For each of 11 crystals of space group P3m1, the table gives shear modulus, elastic constant C13 and elastic constant C12. Values are results of PET-OMat-S+D3(BJ) calculations carried out with UPET 0.3.1.

```
crystal         shear modulus (GPa)  C13 (GPa)  C12 (GPa)
In8Te4Se3S                    13.48       13.6      20.15
Ga7InTe3Se5                   16.62       11.0      21.26
Al3Ga5Te2Se3S3                18.62       12.0      23.28
Bi2TeSe                       18.40       32.8      26.08
Hf2Se3S                       27.94       11.5      28.43
Hf2SeS3                       28.85       11.4      29.52
Al3Ga5S8                      21.97       11.0      31.82
ZrHfSnS6                      26.88       10.8      34.75
GaInAs2                       29.43       30.1      47.23
Zn3CdSe2S2                    24.84       40.9      48.05
GaInBP3                       28.98       56.2      54.36
```

- A higher elastic constant C12 mostly goes with a higher shear modulus in this set.
- Zn3CdSe2S2 and Hf2SeS3 do not follow this tendency. Zn3CdSe2S2 has the higher elastic constant C12 (48.05 GPa against 29.52 GPa), but its shear modulus (24.84 GPa) is lower than that of Hf2SeS3 (28.85 GPa).
- A mean shear modulus of 16.78 GPa is found for the 4 crystals that contain tellurium, and one of 26.98 GPa for the rest.